For 11 crystals that contain magnesium, the mean nearest-neighbour distance and band gap were calculated with PBEsol, using VASP 6.6.1, and the results are collected in the following table. The mean atomic mass is not a result of the calculations. It follows directly from the chemical formula. These calculations do not determine whether every crystal listed can be made. Several exist only on paper.

| crystal | mean nearest-neighbour distance (Å) | band gap (eV) | mean atomic mass (u) |
|---|---|---|---|
| MgGa2SiO6 (P-6m2) | 1.82 | 0.78 | 29 |
| Mg3Cd (P6_3/mmc) | 3.07 | 0.00 | 46 |
| Mg3Cd2Te2Se3 (R3m) | 2.64 | 0.52 | 79 |
| Mg5In2 (C2/m) | 2.94 | 0.00 | 50 |
| Mg2AlAgS4 (I-4) | 2.34 | 2.27 | 39 |
| Mg6Cd2Hg2TeSeS8 (Pm) | 2.49 | 0.48 | 62 |
| Mg2ScCuS4 (I-42m) | 2.36 | 1.96 | 36 |
| Mg2TaO3 (P-3m1) | 2.09 | 0.00 | 46 |
| MgZnSi2S6 (P1) | 2.15 | 2.53 | 34 |
| Mg3CuS4 (P-6m2) | 2.44 | 0.00 | 33 |
| Gd2MgGe2 (P4/mbm) | 2.76 | 0.00 | 97 |

The mean nearest-neighbour distance is largest for Mg3Cd, at 3.07 Å, and smallest for MgGa2SiO6, at 1.82 Å. In general, a larger mean nearest-neighbour distance goes together with a higher mean atomic mass. An exception is Mg3CuS4. Its mean nearest-neighbour distance of 2.44 Å exceeds the 2.09 Å of Mg2TaO3, but its mean atomic mass, 33 u, is lower than that of Mg2TaO3, 46 u.